Below are PBEsol values of effective electron mass, electronic permittivity, birefringence and minimum direct gap for 10 crystals of space group P4mm that contain oxygen, all calculated with VASP 6.6.1.

```
crystal    electron mass (mₑ)  electronic relative permittivity  birefringence, extraordinary less ordinary index  minimum direct gap (eV)
SrTiO3                   0.55                               6.3                                           −0.0321                     2.24
TiGe2SnO6                0.47                               6.2                                           −0.0927                     2.43
ZrTiGe2O6                0.44                               6.2                                           −0.0789                     2.61
HfPbO3                   0.31                               6.1                                           −0.0752                     2.58
SnPbO3                   0.27                               5.9                                           −0.0847                     2.15
CaTiO3                   0.63                               5.5                                           −0.1287                     2.81
Ca2ZrTiO6                0.76                               4.6                                           −0.0889                     3.03
CaZrO3                   0.64                               4.3                                           −0.0434                     3.75
Mg2ZrTiO6                0.49                               4.0                                           −0.0300                     3.10
MgHfO3                   0.39                               3.9                                           −0.0119                     2.29
```

Across the table, a larger effective electron mass and a larger minimum direct gap generally occur together. SrTiO3 runs against this trend: its effective electron mass is larger than that of ZrTiGe2O6 (0.55 mₑ against 0.44 mₑ), yet its minimum direct gap is smaller (2.24 eV against 2.61 eV).

CaTiO3 and Mg2ZrTiO6 likewise deviate from the trend. With 0.63 mₑ, the effective electron mass of CaTiO3 is larger than the 0.49 mₑ of Mg2ZrTiO6, but the minimum direct gap of CaTiO3 is smaller: 2.81 eV against 3.10 eV. The mean effective electron mass is 0.68 mₑ among the 3 crystals that contain calcium and 0.42 mₑ among the rest. The effective electron mass of CaTiO3 (0.63 mₑ) is close to that of CaZrO3 (0.64 mₑ), yet their minimum direct gap values differ clearly (2.81 eV and 3.75 eV).